Defect formation energy and density of states near the Fermi level of point defects in crystals that contain strontium

Below are 17 point defects in crystals that contain strontium. The defect formation energy and density of states near the Fermi level shown for them are r2SCAN results from VASP.

| crystal | crystal structure | defect | defect formation energy (eV) | DOS within 0.4 eV of the Fermi level (states/eV per atom) |
|---|---|---|---|---|
| SrPd3O4 | Pm-3n | Sr-on-Pd antisite, cell of 32 atoms | −2.92 | 0.157 |
| Sr3AlO | Pm-3m | H interstitial, cell of 41 atoms | −0.69 | 0.588 |
| SrAg4SbAs | R3m | As-on-Sb antisite, cell of 28 atoms | −0.17 | 0.111 |
| SrCu4As2 | R-3m | Cu vacancy (next to 4 As and 6 Cu), cell of 27 atoms | −0.04 | 0.208 |
| SrPt2 | cubic Laves | H interstitial, cell of 25 atoms | 0.29 | 0.507 |
| SrAu5 | P6/mmm | Au vacancy (8-fold site), cell of 53 atoms | 0.73 | 0.327 |
| SrCa | P4/mmm | Ca vacancy, cell of 31 atoms | 1.10 | 1.188 |
| BaSr3 | Fm-3m | Ba interstitial, cell of 33 atoms | 1.34 | 1.351 |
| Sr2AlGa3Au4 | P-4m2 | Ga interstitial, cell of 31 atoms | 1.42 | 0.379 |
| SrCd2Sb2 | P-3m1 | Cd-on-Sb antisite, cell of 30 atoms | 2.26 | 0.160 |
| SrNi2Ge | P6_3/mmc | Sr interstitial, cell of 33 atoms | 3.24 | 0.608 |
| SrCu2Sb2 | P4/nmm | Sr vacancy, cell of 29 atoms | 3.56 | 0.334 |
| Ba2SrSi6 | P-1 | Sr interstitial, cell of 37 atoms | 4.02 | 0.330 |
| Sr2AlMoO6 | Fm-3m | Al vacancy, cell of 39 atoms | 5.80 | 0.141 |
| Sr2ZrRuO6 | I4/m | Sr vacancy, cell of 29 atoms | 5.92 | 0.150 |
| BaSrTa2O6 | P4/mmm | O vacancy (site 2 of 3), cell of 29 atoms | 6.73 | 0.292 |
| Sr2TiTaO6 | P4/mmm | O vacancy (next to 1 Ta and 1 Ti), cell of 29 atoms | 6.81 | 0.261 |

Does the defect formation energy follow the density of states near the Fermi level? In this table, not in any clear way. In the table, the Ba interstitial in BaSr3 has the highest density of states near the Fermi level. That value is 1.351 states/eV per atom. At the other end sits the As-on-Sb antisite in SrAg4SbAs, with 0.111 states/eV per atom. Take the Sr-on-Pd antisite in SrPd3O4 and the Cd-on-Sb antisite in SrCd2Sb2. The density of states near the Fermi level barely differs, 0.157 states/eV per atom versus 0.160 states/eV per atom. The defect formation energy does differ, −2.92 eV versus 2.26 eV.